## Mean nearest-neighbour distance, elastic constant C44, elastic constant C11 and elastic constant C12 of crystals of space group R-3m

Below are mean nearest-neighbour distance, elastic constant C44, elastic constant C11 and elastic constant C12 for 16 crystals of space group R-3m. All numbers come from MACE-MPA-0+D3(BJ) calculations run in MACE.

```
crystal      mean nearest-neighbour distance (Å)  C44 (GPa)  C11 (GPa)  C12 (GPa)
MgHgO2                                    2.0270       5.36      142.4       44.8
Bi2Se3                                    2.9062      17.24       74.1       30.0
Li7Cu2N3                                  1.9641      20.22      139.3       37.3
Zr4BiSb3O14                               2.1603      75.12      263.1      119.6
NaLaTe2                                   3.2067      18.89       60.6       16.9
Y2Sc2AlN5                                 2.2531     130.29      355.7      111.0
Y2AlGa2N5                                 2.1892      89.55      324.1      140.2
Sc4AlN5                                   2.1878     155.75      450.7      125.2
MgGeN2                                    2.0907     110.21      417.5      135.9
Sc4GaN5                                   2.1992     131.16      433.6      123.5
As2Te2Se                                  2.8031      11.00       76.9       26.7
Y2AlIn2N5                                 2.2945      91.11      290.3      138.0
Cs2MgS2O6                                 1.8950      19.22      109.1       46.5
Zn3CdO4                                   2.1809      59.38      251.0      134.8
Mg3Zn2O5                                  2.1169      77.89      309.9      103.2
Li7Au2N3                                  2.0187      27.12      141.7       37.9
```

Plotted against each other, elastic constant C11 and mean nearest-neighbour distance show no clear pattern for these crystals. Between Cs2MgS2O6 (1.8950 Å) and NaLaTe2 (3.2067 Å) lies the whole spread of mean nearest-neighbour distance in this table.